Each row gives the calculated minimum direct gap, electron affinity and ionisation energy for one of 6 films with (100) faces. The calculations used rev-vdW-DF2, run in VASP. All structures had been relaxed with PBEsol before these calculations.

| crystal | crystal structure | film | minimum direct gap (eV) | electron affinity (eV) | ionisation energy (eV) |
|---|---|---|---|---|---|
| TeSe5(100) | C2 | 21.1 Å | 0.6 | 5.18 | 5.6 |
| Zn3CdO4(100) | – | 11 Å, Cd at the surface | 0.7 | 5.12 | 5.8 |
| LiSbTe2(100) | P-42_1m | 7.3 Å | 1.0 | 4.36 | 5.2 |
| ZnO(100) | – | 11 Å, Zn at the surface | 1.0 | 4.87 | 5.9 |
| HfO2(100) | P4_2/nmc | 8.9 Å | 3.1 | 2.28 | 5.4 |
| LiSiNO(100) | Pca2_1 | 7.8 Å | 3.5 | 2.74 | 6.2 |

A larger electron affinity generally goes with a smaller minimum direct gap. Compare LiSiNO(100) and HfO2(100). The electron affinity is larger for LiSiNO(100) (2.74 eV) than for HfO2(100) (2.28 eV), while the minimum direct gap is larger for LiSiNO(100) (3.5 eV) than for HfO2(100) (3.1 eV).